## A table of volume per atom, lattice parameter c, maximum zone-centre phonon frequency without LO shift and band gap for crystals of space group I-42d that contain tellurium

This table gathers volume per atom, lattice parameter c, maximum zone-centre phonon frequency without LO shift and band gap for 6 crystals of space group I-42d that contain tellurium. All of them came from HSE06 calculations run in the unnamed plane-wave code.

```
crystal  volume per atom (Å³)    c (Å)  max. phonon at Γ, no LO shift (cm⁻¹)  band gap (eV)
NaAlTe2                34.031  10.8178                                332.00           3.14
AlCuTe2                27.657  12.0076                                324.50           2.23
AlAgTe2                30.821  12.0973                                317.23           2.09
MgHgTe2                34.522  13.0769                                253.80           1.58
AlAuTe2                29.982  12.2335                                315.66           1.15
AgInTe2                34.211  12.8228                                165.24           0.98
```

Where the band gap was larger, the maximum zone-centre phonon frequency without LO shift was usually higher too. Not every pair followed this tendency. MgHgTe2 had the larger band gap (1.58 eV against 1.15 eV for AlAuTe2), yet its maximum zone-centre phonon frequency without LO shift was lower: 253.80 cm⁻¹ against 315.66 cm⁻¹. No crystal in the table exceeded the maximum zone-centre phonon frequency without LO shift of NaAlTe2, which came to 332.00 cm⁻¹, and none fell below the 165.24 cm⁻¹ of AgInTe2.